Crystals that contain platinum: computed formation energy and volume per atom

The table lists formation energy and volume per atom for 11 crystals that contain platinum, calculated at the r2SCAN level with the unnamed code. Values of mean atomic mass come from the chemical formula rather than from the calculations.

| crystal | structure | formation energy (eV/atom) | mean atomic mass (u) | volume per atom (Å³) |
|---|---|---|---|---|
| Y4Pt4Ge3Sn | P-43m | -1.03 | 122.7 | 22.566 |
| CaGaPt | Pnma | -0.99 | 101.6 | 19.802 |
| Ta3Pt | Pm-3n | -0.46 | 184.5 | 17.213 |
| Pd2Pt2SiGe | Cm | -0.58 | 117.3 | 15.956 |
| PtIr7SiGe7 | Cm | -0.41 | 129.8 | 15.509 |
| Ti4Pt3RuSi8 | Pm | -0.50 | 68.9 | 15.491 |
| NiPtGe | Pmmn | -0.25 | 108.8 | 13.874 |
| Ti2Co3PtIr2 | C2/m | -0.45 | 106.5 | 13.018 |
| Cu2Pt | I4/mmm | -0.13 | 107.4 | 12.750 |
| NiCu6Pt | Fm-3m | -0.05 | 79.4 | 11.900 |
| Mn2CoNi12Pt | I4/mmm | -0.11 | 66.8 | 11.270 |

The formation energy ranges from -1.03 eV/atom for Y4Pt4Ge3Sn to -0.05 eV/atom for NiCu6Pt. In general, the formation energy is lower where the volume per atom is larger. Compare Ta3Pt with Pd2Pt2SiGe: the volume per atom is 17.213 Å³ against 15.956 Å³, while the formation energy is -0.46 eV/atom against -0.58 eV/atom, so the formation energy of Ta3Pt is higher despite its larger volume per atom. The mean formation energy is -0.14 eV/atom for the 3 crystals that contain nickel and -0.57 eV/atom for all others.